We calculate the minimum direct gaps of 6 crystals of space group C222 with PBE, running GPAW 26.7.0, and collect the results in this table. A prior relaxation with LDA provides the crystal structures for these calculations. We derive the mean atomic mass from the chemical formula, not from the calculations.

| crystal | mean atomic mass (u) | minimum direct gap (eV) |
|---|---|---|
| Si2GeO6 | 25 | 4.89 |
| TiGe2O6 | 32 | 4.39 |
| ZrGe2O6 | 37 | 4.45 |
| HfTi3O8 | 38 | 2.38 |
| Ge2SnO6 | 40 | 2.77 |
| Zn5CdTe6 | 100 | 0.64 |

The mean atomic mass and the minimum direct gap tend to move in opposite directions: a higher mean atomic mass usually comes with a smaller minimum direct gap. Compare ZrGe2O6 with TiGe2O6: ZrGe2O6 has a higher mean atomic mass (37 u against 32 u), and still its minimum direct gap is larger (4.45 eV against 4.39 eV). Zn5CdTe6 shows the smallest minimum direct gap (0.64 eV), while Si2GeO6 shows the largest (4.89 eV).